**Point defects in crystals that contain oxygen: change in volume per atom and gap between filled and empty levels**

The table covers 12 point defects in crystals that contain oxygen. Their change in volume per atom and gap between filled and empty levels were not measured but calculated, using HSE06 as implemented in VASP.

\begin{tabular}{lrrrr}
\hline
crystal & crystal structure & defect & change in volume (\%) & gap between filled and empty levels (eV) \\
\hline
Sr2TiO4 & I4/mmm & 12.5\% Se & 29.70 & 3.24 \\
Zr3GeO8 & I-42m & S-doped, cell of 24 atoms & 7.46 & 3.95 \\
Si2N2O & Cmc2\_1 & 25\% Ru & 6.44 & 2.36 \\
Sc2Si2O7 & C2/m & La-doped, cell of 33 atoms & 2.93 & 6.50 \\
Bi2SeO2 & I4/mmm & 20\% Te & 2.07 & 0.96 \\
YVO4 & I4\_1/amd & 16.7\% Ta & 1.84 & 4.69 \\
ZnO & zinc blende & 12.5\% H & 1.54 & 0.00 \\
AlAgO2 & P6\_3/mmc & Ga-doped, cell of 32 atoms & 1.17 & 2.82 \\
Si3Bi2O9 & P6\_3/m & Sb-doped, cell of 28 atoms & -0.21 & 5.33 \\
YGaO3 & P6\_3cm & Al-doped, cell of 30 atoms & -0.89 & 4.86 \\
ZrO2 & P2\_1/c & Ni-doped, cell of 24 atoms & -2.64 & 2.47 \\
SnO2 & rutile & 25\% Pd & -3.40 & 1.82 \\
\hline
\end{tabular}

- The gap between filled and empty levels was largest for La-doped Sc2Si2O7 and smallest for ZnO with 12.5% H, with values of 6.50 eV and 0.00 eV.
- The change in volume per atom and the gap between filled and empty levels showed no clear relation in this table.
- The 3 crystals that contain silicon averaged 4.73 eV in gap between filled and empty levels, while all other crystals averaged 2.76 eV.